The table below lists the surface energy and mean nearest-neighbour distance of 16 films that contain silicon. I calculated all values with SevenNet-l3i5+D3(BJ) in SevenNet.

```
crystal          crystal structure    film  surface energy (J/m²)  mean nearest-neighbour distance (Å)
Si3N4(0001)                 P6_3/m   5.8 Å                    3.0                               1.6583
SiGeO4(100)                   P2_1   4.3 Å                    0.6                               1.6591
SiO2(001)                   rutile   4.0 Å                    3.2                               1.6652
HfSiO4(110)                  F-43m   5.9 Å                    0.6                               1.6883
SiGeN2O(010)                    Cm   4.5 Å                    2.3                               1.6901
Al2SiGeO7(010)                  Cm   7.8 Å                    1.8                               1.7282
In2Si2O7(110)                 C2/m  10.5 Å                    1.0                               1.7308
MgSiO3(11-20)                  R3c   9.7 Å                    1.6                               1.7412
ZnSiN2(11-20)                  R3m   4.5 Å                    1.7                               1.7524
CdSiO3(100)                   C2/m  20.2 Å                    0.3                               1.7563
ZrSi3O8(100)                  Cmmm   9.1 Å                    1.4                               1.7764
LaTaSiGeO8(100)              I-4m2  10.4 Å                    0.8                               1.7858
Si5PbC6(10-10)                P31m   4.8 Å                    2.9                               1.8347
MgSiAs2(110)                 I-42d   4.2 Å                    0.8                               2.3538
HfPdSi(001)                   Pnma  15.0 Å                    2.6                               2.5467
Sr3SiO(100)                   Pnma   7.1 Å                    0.6                               2.6163
```

The mean nearest-neighbour distances range from 1.6583 Å for Si3N4(0001) up to 2.6163 Å for Sr3SiO(100). Here the surface energy and the mean nearest-neighbour distance appear to go their own ways.